# Density of states near the Fermi level and maximum atomic spin moment of films that contain manganese

Using r2SCAN+rVV10 in the unnamed code, we computed the density of states near the Fermi level and maximum atomic spin moment of 7 films that contain manganese. The table summarizes what came out. Before these calculations, all structures had been relaxed with PBEsol.

| crystal | crystal structure | film | DOS within 0.2 eV of the Fermi level (states/eV per atom) | max. spin moment of an atom (μB) |
|---|---|---|---|---|
| ZrMn2(10-10) | P6_3/mmc | 4.2 Å | 0.80 | 3.547 |
| MnCo2Si(110) | Heusler | 5.9 Å | 0.53 | 3.596 |
| LaMnSi2(001) | Cmcm | 8.0 Å | 0.53 | 3.155 |
| MgMnGe(100) | P4/nmm | 7.7 Å | 0.61 | 3.355 |
| LaMnAs(100) | P4/nmm | 6.0 Å | 0.73 | 2.718 |
| Mn3Sn(0001) | P6_3/mmc | 8.5 Å | 0.92 | 3.515 |
| MnPt3(111) | Cu3Au type | 4.5 Å | 0.78 | 4.210 |

Of the crystals listed, MnPt3(111) has the largest maximum atomic spin moment (4.210 μB) and LaMnAs(100) has the smallest maximum atomic spin moment (2.718 μB). There is no clear connection here between density of states near the Fermi level and maximum atomic spin moment.